## Mean nearest-neighbour distance, density and density of states near the Fermi level computed for a set of crystals of space group R3m

Below are the calculated mean nearest-neighbour distance, density and density of states near the Fermi level of 9 crystals of space group R3m. The calculations used rev-vdW-DF2 as implemented in VASP 6.6.1.

| crystal | mean nearest-neighbour distance (Å) | density (g/cm³) | DOS within 0.2 eV of the Fermi level (states/eV per atom) |
|---|---|---|---|
| ZrTiC | 2.1804 | 5.60 | 0.56 |
| GePb4C3 | 2.3686 | 8.82 | 0.22 |
| GePbAs2 | 2.5422 | 5.80 | 0.17 |
| GePbSbAs | 2.6429 | 7.04 | 0.35 |
| VGaSn2 | 2.8242 | 7.07 | 0.88 |
| ScInGeTe4 | 2.8777 | 5.94 | 0.35 |
| InGe2SbTe5 | 2.9280 | 6.24 | 0.27 |
| Cd4SnTe4Se | 3.0000 | 6.91 | 0.23 |
| GaBiSb2Te6 | 3.0111 | 6.75 | 0.20 |

Knowing the density of states near the Fermi level of a crystal in this set says little about its mean nearest-neighbour distance.

Not every crystal in this set has necessarily been made, and some exist only on paper. Calculations of this kind cannot settle whether they can be.